## Table of electron mean free path at 300 K, c-axis phonon-limited resistivity at 300 K and volume per atom for crystals of space group P6_3/mmc

Here are 15 crystals of space group P6_3/mmc. For each I give the electron mean free path at 300 K, c-axis phonon-limited resistivity at 300 K and volume per atom as I calculated them at the r2SCAN level with the unnamed code.

```
crystal   electron mean free path at 300 K (nm)  c-axis phonon-limited resistivity at 300 K (μΩ cm)  volume per atom (Å³)
ZrNi2Sb                                     3.8                                               155.1                15.803
V2InN                                       2.3                                                91.2                13.043
Ti3GaN2                                     2.6                                                87.9                11.751
Ti3GaC2                                    10.4                                                74.0                12.481
NbPt3                                       7.4                                                52.7                15.652
V2GaC                                       5.7                                                42.7                11.780
Nb2InC                                      6.6                                                40.1                15.830
Nb2AlN                                      7.3                                                38.2                13.941
NbNi3                                       7.9                                                33.6                12.030
Ti2AlC                                     15.7                                                32.2                13.854
Ta2Al3Ir                                    4.2                                                29.1                15.248
Hf2RuC                                      3.6                                                20.8                15.099
VIr3                                       13.0                                                 9.3                13.779
IrRu3                                       7.8                                                 6.3                13.658
ReB2                                       17.7                                                 3.0                 9.076
```

There is no pattern I can make out linking electron mean free path at 300 K to volume per atom for these crystals. The volume per atom ranges from 9.076 Å³ for ReB2 up to 15.830 Å³ for Nb2InC.